Computed maximum gap near the Fermi level and defect formation energy for silicon vacancies in crystals that contain carbon

The maximum gap near the Fermi level and defect formation energy of 8 silicon vacancies in crystals that contain carbon were computed with r2SCAN in GPAW. The table collects the results.

| crystal | crystal structure | defect | max. gap near the Fermi level (eV) | defect formation energy (eV) |
|---|---|---|---|---|
| Si8Ge7C | C2 | Si vacancy (site 3 of 4), cell of 31 atoms | 0.24 | 2.9 |
| SiSnC2 | P-4m2 | Si vacancy, cell of 31 atoms | 0.47 | 7.3 |
| TiSi4C5 | Cm | Si vacancy (site 4 of 4), cell of 29 atoms | 0.48 | 7.9 |
| Si5GeC6 | P3m1 | Si vacancy (site 3 of 5), cell of 47 atoms | 0.74 | 7.3 |
| SiC | P3m1 | Si vacancy (site 1 of 5), cell of 39 atoms | 0.77 | 6.6 |
| Si6GeC5 | P31m | Si vacancy (site 1 of 3), cell of 35 atoms | 0.94 | 2.9 |
| HfTi2Si3C6 | P31m | Si vacancy, cell of 35 atoms | 0.95 | 7.3 |
| Si7SnC8 | Cm | Si vacancy (site 5 of 7), cell of 31 atoms | 1.26 | 7.4 |

The maximum gap near the Fermi level and the defect formation energy show no clear relation in this table. The Si vacancy in Si6GeC5 and the Si vacancy in HfTi2Si3C6 are close in maximum gap near the Fermi level (0.94 eV, 0.95 eV) but not in defect formation energy (2.9 eV, 7.3 eV). The largest maximum gap near the Fermi level in the table is that of the Si vacancy in Si7SnC8, 1.26 eV. The smallest is that of the Si vacancy in Si8Ge7C, 0.24 eV.

Each defect is neutral, and its energy is for atoms exchanged with the pure elements.